The work function and surface energy of 10 films with (110) faces were calculated with PBEsol in VASP, and the results are collected in the following table.

\begin{tabular}{lrrrr}
\hline
crystal & crystal structure & film & work function (eV) & surface energy (J/m²) \\
\hline
NbVO4(110) & I4\_1md & 7.0 Å & 5.292 & 1.03 \\
NiS2(110) & Pa-3 & 5.9 Å & 5.128 & 0.74 \\
VWGe4(110) & C2/m & 6.1 Å & 4.732 & 1.84 \\
Al2Cu(110) & antifluorite & 12.2 Å & 4.520 & 1.43 \\
AgSn2(110) & I4/mmm & 11.4 Å & 4.332 & 0.59 \\
TaFeSb(110) & half-Heusler & 4.2 Å & 4.275 & 2.20 \\
ZrPdSn(110) & half-Heusler & 8.9 Å & 4.000 & 1.88 \\
MgSc(110) & CsCl type & 5.0 Å & 3.513 & 1.06 \\
Ti(110) & fcc & 18.6 Å & 3.390 & 2.06 \\
NbO(110) & Pm-3m & 6.9 Å & 3.102 & 2.78 \\
\hline
\end{tabular}

Surface energy and work function are negatively correlated in this set: crystals whose surface energy is higher mostly have a smaller work function. NbVO4(110) and AgSn2(110) run counter to this tendency. With 1.03 J/m², NbVO4(110) has a higher surface energy than AgSn2(110) with 0.59 J/m², but a larger work function: 5.292 eV compared with 4.332 eV. The tendency is also not followed by VWGe4(110) relative to MgSc(110). The surface energy is higher for VWGe4(110) (1.84 J/m²) than for MgSc(110) (1.06 J/m²), whereas the work function is larger for VWGe4(110) (4.732 eV) than for MgSc(110) (3.513 eV).